### Calculated Debye temperature and volume per atom of crystals of space group C2/c

We calculate Debye temperature and volume per atom for 12 crystals of space group C2/c with PET-MAD-S 1.6, using UPET, and list them below.

| crystal | elastic Debye temperature (K) | volume per atom (Å³) |
|---|---|---|
| AlCuW2O8 | 435.1 | 10.41 |
| Ta3WC4 | 480.4 | 10.91 |
| AlAgW2O8 | 396.4 | 11.20 |
| Hf3NbN4 | 473.3 | 11.48 |
| AlHgW2O8 | 357.2 | 11.60 |
| YScAlN3 | 750.2 | 11.64 |
| Na3ClF2 | 313.2 | 15.65 |
| TiO2 | 284.4 | 16.15 |
| HfZn3AlGa2 | 326.0 | 17.80 |
| CsReN2F2 | 180.7 | 19.44 |
| BaTiS4 | 228.8 | 27.98 |
| Sn3TeSe2 | 205.3 | 29.19 |

As a rule, where the Debye temperature is higher, the volume per atom is smaller. Exceptions exist, among them YScAlN3 and AlCuW2O8. The Debye temperature of YScAlN3 is higher (750.2 K versus 435.1 K), while its volume per atom is larger (11.64 Å³ versus 10.41 Å³). Averaged over the 4 crystals that contain tungsten, the volume per atom is 11.03 Å³. The others average 18.67 Å³.